Each row is one of 8 crystals that contain phosphorus. The columns give the density, volume per atom and formation energy. These are calculated values, obtained with r2SCAN-L in VASP.

| crystal | structure | density (g/cm³) | volume per atom (Å³) | formation energy (eV/atom) |
|---|---|---|---|---|
| CrMoP2 | P-3m1 | 6.45 | 13.509 | -0.5047 |
| CrMoP2 | P-6m2 | 6.45 | 13.513 | -0.5031 |
| MoP | NiAs type | 7.20 | 14.626 | -0.5841 |
| B3Sb2P | Cmc2_1 | 5.42 | 15.660 | 0.1037 |
| AlP | NiAs type | 3.03 | 15.872 | -0.4166 |
| AlGaInP3 | I4mm | 4.36 | 19.332 | -0.1727 |
| AlP | P4_2/mnm | 2.27 | 21.230 | -0.6720 |
| MgGeP2 | I-42d | 3.00 | 21.950 | -0.3846 |

B3Sb2P has the highest formation energy in the table, 0.1037 eV/atom. AlP (P4_2/mnm) has the lowest formation energy, -0.6720 eV/atom. The formation energy does not follow the volume per atom in any clear way in these data. B3Sb2P and AlP (NiAs type) have nearly the same volume per atom (15.660 Å³ and 15.872 Å³). Their formation energy differs clearly: 0.1037 eV/atom against -0.4166 eV/atom.